We calculated the densities of states near the Fermi level of 13 crystals that contain tungsten with PBE, using CP2K, and collect the results here. All calculations start from structures relaxed with r2SCAN. Only the mean atomic mass is not a calculated result. It is obtained from the chemical formula.

```
crystal,mean atomic mass (u),DOS within 0.2 eV of the Fermi level (states/eV per atom)
VWO5 (I4mm),45,0.318
ZrWMo2Si4 (Pmm2),72,0.501
VWSi2Ge2 (P4mm),73,0.337
WMoN2 (Pmc2_1),77,0.378
WMoSi2Ge2 (P4mm),80,0.147
NbW2CN2 (Pm),83,0.346
Hf2WMoN4 (C2/m),87,0.252
HfWMoC2 (R3m),96,0.650
TaW2N3 (I4/mmm),98,0.555
TiCuRuW (P4mm),99,0.459
AlW (P3m1),105,0.648
HfTiWC (P-6m2),106,0.948
Pt2WMo5 (P-4m2),132,0.939
```

As a rule, the density of states near the Fermi level is higher where the mean atomic mass is higher, with some exceptions. The trend does not hold for Hf2WMoN4 and ZrWMo2Si4. With 87 u against 72 u, Hf2WMoN4 has the higher mean atomic mass, and still its density of states near the Fermi level, at 0.252 states/eV per atom, is lower than that of ZrWMo2Si4, at 0.501 states/eV per atom.

The 3 crystals that contain silicon have a mean density of states near the Fermi level of 0.328 states/eV per atom, and the others one of 0.549 states/eV per atom. In this table, HfTiWC has the highest density of states near the Fermi level, at 0.948 states/eV per atom, and WMoSi2Ge2 the lowest, at 0.147 states/eV per atom.